The values in the table below are the density, volume per atom and formation energy of 9 crystals of space group I422, calculated with PBEsol using Quantum ESPRESSO.

```
crystal     density (g/cm³)  volume per atom (Å³)  formation energy (eV/atom)
InTlAg2I4              6.87                 31.49                     -0.5060
Al2PbTe4               5.93                 30.88                     -0.3722
Co4BC                  8.67                  8.25                      0.0546
ZnAl4Cu                4.33                 15.12                     -0.0688
Zr2WMoTe16             7.20                 28.87                     -0.3107
Ta4BC                 15.89                 13.00                     -0.3722
Cd4AuRh               10.62                 19.54                     -0.1269
Ni4BC                  8.48                  8.41                      0.0420
ScNbSn4                7.39                 22.96                     -0.2232
```

The volume per atom tends to move opposite to the formation energy, in the sense that crystals whose formation energy is higher mostly have a smaller volume per atom. ScNbSn4 and Ta4BC go against the trend. With a formation energy of -0.2232 eV/atom, ScNbSn4 lies above Ta4BC at -0.3722 eV/atom, while its volume per atom is larger, at 22.96 Å³ against 13.00 Å³. The 3 crystals that contain boron have a mean formation energy of -0.0919 eV/atom, while the others average -0.2680 eV/atom.